## Fermi velocities of crystals that contain lead

For 12 crystals that contain lead, we worked out the Fermi velocities. The method was PBE, and the program was VASP 6.6.1. The table shows the values. The structures used here come from an earlier relaxation with PBEsol. We did not calculate the mean atomic mass. It comes directly from the formula of each crystal.

```
crystal,mean atomic mass (u),mean Fermi velocity (×10⁵ m/s)
Fe2RuPb (Heusler),104.99,2.9
RuPbAs2 (R3m),114.53,3.9
NaPb (P4/mmm),115.09,10.7
Ge2SnPb (Pmm2),117.79,5.7
GePb (I-4m2),139.91,11.8
MgPb (Pmma),115.75,11.3
CdPb (WC type),159.81,12.2
MgPbSeC (R3m),80.62,2.6
InPbTe2 (P4/mmm),144.31,5.7
HgSnPb2 (Cm),183.42,10.4
GeSnPbC (P3m1),102.64,3.8
AlPb (C2/m),117.09,11.3
```

In most cases, a higher mean atomic mass goes with a higher Fermi velocity. There may be exceptions. An exception is InPbTe2. Its mean atomic mass is higher than that of MgPb, at 144.31 u against 115.75 u. Its Fermi velocity is lower, though, at 5.7 ×10⁵ m/s against 11.3 ×10⁵ m/s. The same happens with HgSnPb2 and GePb. HgSnPb2 has a higher mean atomic mass than GePb, 183.42 u compared with 139.91 u. Its Fermi velocity is lower, though: 10.4 ×10⁵ m/s compared with 11.8 ×10⁵ m/s. A similar mean atomic mass does not mean a similar Fermi velocity. Ge2SnPb and AlPb have 117.79 u and 117.09 u for mean atomic mass. For Fermi velocity they have 5.7 ×10⁵ m/s and 11.3 ×10⁵ m/s. In the table, the Fermi velocity ranges from 2.6 ×10⁵ m/s for MgPbSeC to 12.2 ×10⁵ m/s for CdPb. So CdPb has the highest Fermi velocity and MgPbSeC the lowest Fermi velocity.